For 12 crystals that contain zinc, the following table gives the band gaps as calculated with LDA+U in Quantum ESPRESSO. The structures used here come from an earlier relaxation with PBEsol. The mean atomic mass is not a result of the calculations. It follows directly from the formula.

| crystal | mean atomic mass (u) | band gap (eV) |
|---|---|---|
| MgZnTe2 (P3m1) | 86 | 1.2 |
| Zn2GaPN4 (I-4) | 36 | 2.6 |
| ZnF2 (rutile) | 34 | 4.1 |
| Zn4CdSe3S2 (I-4m2) | 67 | 1.1 |
| ZnCdSe2 (P6_3mc) | 84 | 0.5 |
| Zn3SeS2 (Imm2) | 57 | 1.7 |
| MgZnCdO3 (P1) | 42 | 0.9 |
| ZnBeGaCuS4 (I-4) | 42 | 2.2 |
| ZnCr2O4 (I4_1/amd) | 33 | 2.0 |
| MgZnO2 (R-3m) | 30 | 2.8 |
| Zn2AlPN4 (I-4) | 31 | 3.2 |
| MgZnO2 (Fmm2) | 30 | 2.0 |

No crystal here goes above the band gap of ZnF2, which is 4.1 eV, or below that of ZnCdSe2, which is 0.5 eV. The mean atomic mass and the band gap mostly pull in opposite directions here: a higher mean atomic mass usually comes with a smaller band gap.

Not every crystal fits, though. ZnF2 has a higher mean atomic mass than MgZnO2 (Fmm2) (34 u against 30 u), yet a larger band gap (4.1 eV against 2.0 eV). MgZnTe2 is a further exception. Its mean atomic mass is higher than that of MgZnCdO3 (86 u against 42 u), yet its band gap is larger than that of MgZnCdO3 (1.2 eV against 0.9 eV). If we split the table, the 3 crystals that contain cadmium come to a mean band gap of 0.8 eV, against 2.4 eV for all others.